We take 8 crystals of two elements and compare their density of states near the Fermi level and Fermi velocity, calculated with PW91 using FLEUR. Before these calculations, the structures had been relaxed with PBE. Mean atomic mass is read off the composition, so it is not a result of the runs.

\begin{tabular}{lrrrr}
\hline
crystal & structure & DOS within 0.2 eV of the Fermi level (states/eV per atom) & mean atomic mass (u) & mean Fermi velocity (×10⁵ m/s) \\
\hline
AlSb & I-4m2 & 0.40 & 74.37 & 11.363 \\
InCu & P4/mmm & 0.36 & 89.18 & 11.185 \\
HfN & rock salt & 0.31 & 96.25 & 10.709 \\
NbMo2 & Fmmm & 0.54 & 94.94 & 7.793 \\
GaNi & CsCl type & 0.45 & 64.21 & 6.773 \\
BeNi & CsCl type & 0.48 & 33.85 & 4.152 \\
Pt3W & I4/mmm & 0.72 & 192.27 & 4.119 \\
HfNb & Cmmm & 1.66 & 135.70 & 4.107 \\
\hline
\end{tabular}

As the density of states near the Fermi level goes up, the Fermi velocity mostly goes down. AlSb breaks this: its density of states near the Fermi level is higher than that of HfN, 0.40 states/eV per atom against 0.31 states/eV per atom, yet its Fermi velocity is higher, 11.363 ×10⁵ m/s against 10.709 ×10⁵ m/s. Looking at density of states near the Fermi level, the range runs from 0.31 states/eV per atom for HfN up to 1.66 states/eV per atom for HfNb.